Work function and density of states near the Fermi level in films with (100) faces that contain molybdenum

This table gives calculated work function and density of states near the Fermi level of 15 films with (100) faces that contain molybdenum. The calculations were done with LDA in SIESTA 5.4.2. The calculations start from structures that had already been relaxed with PBEsol.

| crystal | crystal structure | film | work function (eV) | DOS within 0.2 eV of the Fermi level (states/eV per atom) |
|---|---|---|---|---|
| Ta5Re2W5Mo3(100) | – | 8 Å, Re at the surface | 3.87 | 0.993 |
| WMoN2(100) | Imm2 | 7.1 Å | 4.46 | 0.647 |
| Ta5Nb2W5Mo3(100) | – | 8 Å, Nb at the surface | 3.66 | 1.107 |
| WMo(100) | Cmmm | 6.3 Å | 3.82 | 1.231 |
| Ti2Ta5W5Mo3(100) | – | 8 Å, Ti at the surface | 3.33 | 1.040 |
| WMo5(100) | P2/m | 10.8 Å | 3.83 | 0.610 |
| WMoSi4(100) | Cmmm | 9.0 Å | 4.40 | 0.451 |
| TaWMo(100) | – | 8 Å, Mo at the surface | 3.81 | 0.971 |
| W2MoSi6(100) | C2/m | 5.9 Å | 4.97 | 0.468 |
| HfMoN2(100) | Pnnm | 7.5 Å | 4.08 | 0.700 |
| W4Mo(100) | C2/m | 12.9 Å | 4.13 | 0.728 |
| W2Mo5(100) | C2/m | 4.7 Å | 3.91 | 1.123 |
| Ta3W5Mo2(100) | – | 8 Å, Mo at the surface | 3.69 | 1.199 |
| Ti2Mo2CN(100) | I-4m2 | 4.2 Å | 3.85 | 0.814 |
| NiPtMo(100) | Imm2 | 5.4 Å | 4.86 | 0.777 |

WMo(100) has the highest density of states near the Fermi level in the table (1.231 states/eV per atom), and WMoSi4(100) has the lowest density of states near the Fermi level (0.451 states/eV per atom). A higher density of states near the Fermi level tends to come with a smaller work function. The trend does not always hold. WMo(100) has a higher density of states near the Fermi level than Ti2Ta5W5Mo3(100) (1.231 states/eV per atom against 1.040 states/eV per atom), yet its work function is larger: 3.82 eV compared with 3.33 eV.